# Reading a table of crystals that contain aluminium: density and volume per atom

The density and volume per atom of 8 crystals that contain aluminium appear in the table that follows. They come from calculations with PBE, carried out in VASP 6.6.1. The mean atomic mass is simply worked out from the formula, and so stands apart from the calculated values. Volumes calculated with PBE tend to be slightly too large, and the densities correspondingly slightly too small.

| crystal | density (g/cm³) | mean atomic mass (u) | volume per atom (Å³) |
|---|---|---|---|
| AlNi6Sn2 (P-62m) | 8.362 | 68.51 | 13.6 |
| AlGaIn2AsN3 (Pm) | 5.699 | 55.41 | 16.1 |
| Al8CoCuPtRh (Cmmm) | 5.306 | 53.03 | 16.6 |
| Ti2AlCu (P4/mmm) | 5.075 | 46.57 | 15.2 |
| InAlN2 (P3m1) | 5.313 | 42.45 | 13.3 |
| AlInBN3 (P3m1) | 4.997 | 32.44 | 10.8 |
| Al2B3Sb5 (I-4m2) | 5.060 | 69.52 | 22.8 |
| AlB4As5 (Imm2) | 4.717 | 44.48 | 15.7 |

No crystal in the table exceeds the volume per atom of Al2B3Sb5, which is 22.8 Å³, and none falls below that of AlInBN3, which is 10.8 Å³. The mean atomic mass and the volume per atom broadly rise together: the crystals with a higher mean atomic mass are, for the most part, those with a larger volume per atom. This does not hold for every pair. Although the mean atomic mass of AlNi6Sn2 (68.51 u) is higher than that of Al8CoCuPtRh (53.03 u), the volume per atom of AlNi6Sn2 is smaller: 13.6 Å³ against 16.6 Å³. Compare AlNi6Sn2 and Al2B3Sb5. Their mean atomic masses are nearly equal (68.51 u and 69.52 u), whereas the volume per atom is 13.6 Å³ for the one and 22.8 Å³ for the other. Splitting the table, the mean volume per atom is 13.4 Å³ for the 3 crystals that contain indium and 16.8 Å³ for the remaining ones.